### Crystals that contain oxygen: effective hole mass and maximum zone-centre phonon frequency without LO shift

Listed below are the effective hole mass and maximum zone-centre phonon frequency without LO shift of 10 crystals that contain oxygen, as calculated with PBE in VASP 6.6.1. Calculations of this kind do not show whether all of these crystals can be made. Some of them exist only on paper.

```
crystal,structure,hole mass (mₑ),"max. phonon at Γ, no LO shift (cm⁻¹)"
KLi6BiO6,R-3m,1.727,550
SnO2,Pa-3,2.732,607
GaInO3,R-3,1.737,608
Ga2O3,R-3c,1.411,643
ScTaO4,P-4m2,1.329,663
SnO2,I4_1/amd,4.375,698
TiO2,Pbcn,1.528,785
TaNO,P2_1/c,1.209,809
Na2TaSbO6,R-3,2.551,864
LuNbSiGeO8,I-4m2,6.166,1001
```

In this table, effective hole mass and maximum zone-centre phonon frequency without LO shift show no clear relation. The largest effective hole mass in the table belongs to LuNbSiGeO8, at 6.166 mₑ, and the smallest to TaNO, at 1.209 mₑ.